Crystals that contain tellurium: density, volume per atom and density of states near the Fermi level

We report here the density, volume per atom and density of states near the Fermi level of 9 crystals that contain tellurium, as calculated at the PBEsol level in GPAW 26.7.0. Mean atomic masses were computed from the chemical formulae and do not depend on the calculations.

```
crystal,density (g/cm³),volume per atom (Å³),DOS within 0.2 eV of the Fermi level (states/eV per atom),mean atomic mass (u)
Ba2ZrTiTe6 (P-3m1),6.21,31.55,0.45,117.9
GaIn3Te4 (Cmmm),6.89,27.84,0.42,115.6
InCdTeSe (P4/mmm),7.06,25.51,0.22,108.5
Li2AuAsTe4 (P-42m),5.57,29.65,0.38,99.5
CuTe (rock salt),8.10,19.59,0.49,95.6
ZnFeTe2 (P-3m1),8.12,19.24,0.34,94.1
Ti5Te4 (I4/m),6.73,20.55,0.74,83.3
BeCdTeSe (Amm2),6.16,22.10,0.17,82.0
Fe2TeSe (Pmmn),8.23,16.05,1.00,79.6
```

The highest density in the table is that of Fe2TeSe (8.23 g/cm³), and the lowest is that of Li2AuAsTe4 (5.57 g/cm³). In general, the density tends to be lower where the volume per atom is larger. The comparison of GaIn3Te4 with BeCdTeSe runs counter to this trend. Although GaIn3Te4 has the larger volume per atom of the two (27.84 Å³ against 22.10 Å³), its density is higher (6.89 g/cm³ against 6.16 g/cm³). The mean atomic mass of GaIn3Te4, 115.6 u, exceeds that of BeCdTeSe, 82.0 u, by enough to outweigh its larger volume per atom, so GaIn3Te4 is the denser crystal. InCdTeSe also departs from the trend when compared with Ti5Te4, as it combines a larger volume per atom (25.51 Å³ versus 20.55 Å³) with a higher density (7.06 g/cm³ versus 6.73 g/cm³). Since density is the mean atomic mass divided by the volume per atom, the heavier atoms of InCdTeSe (108.5 u, compared with 83.3 u for Ti5Te4) account for its greater density, even though each atom occupies more space.